# Calculated lattice parameter c, band gap and density of crystals of space group I-4 that contain sulfur

The table lists lattice parameter c, band gap and density for 8 crystals of space group I-4 that contain sulfur. All values were obtained from LDA calculations in Quantum ESPRESSO 7.5.

| crystal | c (Å) | band gap (eV) | density (g/cm³) |
|---|---|---|---|
| Al2HgS4 | 10.136 | 2.133 | 4.26 |
| LiAgB2S4 | 8.405 | 1.775 | 3.73 |
| Ga2CdS4 | 10.098 | 2.136 | 4.25 |
| In2CdS4 | 10.930 | 1.308 | 4.65 |
| Al2CdS4 | 10.077 | 2.859 | 3.28 |
| AlGaHgS4 | 10.078 | 1.744 | 4.73 |
| ZnAlCdAgS4 | 10.653 | 1.480 | 4.46 |
| Ga2HgS4 | 10.147 | 1.562 | 5.20 |

Where the lattice parameter c is larger, the band gap is usually smaller. Compared with AlGaHgS4, Al2HgS4 has a larger lattice parameter c (10.136 Å versus 10.078 Å) and yet a larger band gap (2.133 eV versus 1.744 eV). Replacing one element by its heavier group neighbour raises lattice parameter c each time: Al2CdS4 10.077 Å, Ga2CdS4 10.098 Å, In2CdS4 10.930 Å. Lattice parameters c range from 8.405 Å for LiAgB2S4 to 10.930 Å for In2CdS4. Crystals that contain cadmium (4 in total) have a mean lattice parameter c of 10.440 Å, against 9.691 Å for the others.

In general, LDA gives volumes slightly below measured values and densities slightly above them.